All 10 crystals of space group R3m in the table were calculated in the unnamed plane-wave code with PBEsol, and the elastic constant C33, basal-plane Drude plasma energy, shear modulus and bulk modulus given are the resulting values. These results say nothing about whether every crystal here can actually be made. Some are known only from calculations.

| crystal | C33 (GPa) | basal-plane Drude plasma energy (eV) | shear modulus (GPa) | bulk modulus (GPa) |
|---|---|---|---|---|
| TaVWC2 | 492.9 | 5.09 | 156.26 | 302.61 |
| HfVWC2 | 481.5 | 4.17 | 155.43 | 253.54 |
| TiVMoC2 | 455.9 | 4.16 | 141.76 | 247.68 |
| V2AlC | 338.8 | 4.72 | 139.14 | 182.86 |
| WSiC2 | 461.9 | 3.89 | 114.79 | 233.62 |
| TaGeC2 | 358.4 | 3.90 | 84.96 | 181.37 |
| TaMoN | 463.2 | 4.84 | 83.85 | 302.20 |
| MoGeC2 | 402.9 | 3.59 | 82.59 | 198.20 |
| TiNbN2 | 335.9 | 4.93 | 64.80 | 228.17 |
| InAuTe2 | 69.2 | 1.94 | 11.98 | 48.91 |

The bulk modulus ranges from 48.91 GPa for InAuTe2 up to 302.61 GPa for TaVWC2. The bulk modulus and the elastic constant C33 go roughly together in this table, in that a higher bulk modulus usually comes with a higher elastic constant C33. Comparing TiNbN2 and TaGeC2 shows an exception. The bulk modulus is higher for TiNbN2 (228.17 GPa) than for TaGeC2 (181.37 GPa). The elastic constant C33, however, is lower for TiNbN2 (335.9 GPa) than for TaGeC2 (358.4 GPa).